## Computed distance to the site's neighbours and change in volume per atom of point defects in crystals that contain gallium

Here we have 10 point defects in crystals that contain gallium, and the table gives their distance to the site's neighbours and change in volume per atom as we calculate them with PBE in SIESTA.

| crystal | crystal structure | defect | mean distance to neighbours (Å) | change in volume (%) |
|---|---|---|---|---|
| CaGa | Cmcm | 12.5% Sn | 2.84 | 3.43 |
| GaIn2As3 | I-4m2 | 25% Sn | 2.73 | 2.79 |
| GaSb | zinc blende | 12.5% Cd | 2.79 | 2.23 |
| GaIn3P4 | Amm2 | 6.25% Se | 2.73 | 2.06 |
| GaAlSb2 | P-4m2 | 25% Cd | 2.78 | 1.73 |
| Al3Ga4As7 | Cm | Ge-doped, cell of 28 atoms | 2.58 | 1.37 |
| Ga2In5P7 | Imm2 | Sn-doped, cell of 28 atoms | 2.63 | 1.29 |
| Ga4As3P | Cm | 25% Si | 2.45 | 0.72 |
| Ga5Bi3P2 | Imm2 | 10% Si | 2.73 | 0.59 |
| GaIn2Sb3 | P3m1 | 8.33% Si | 2.67 | -0.77 |

When the distance to the site's neighbours goes up, the change in volume per atom mostly goes up with it. Compare Ga5Bi3P2 with 10% Si with Ge-doped Al3Ga4As7. With 2.73 Å against 2.58 Å, Ga5Bi3P2 with 10% Si has the larger distance to the site's neighbours, yet its change in volume per atom of 0.59 % comes out smaller than the 1.37 % we find for Ge-doped Al3Ga4As7.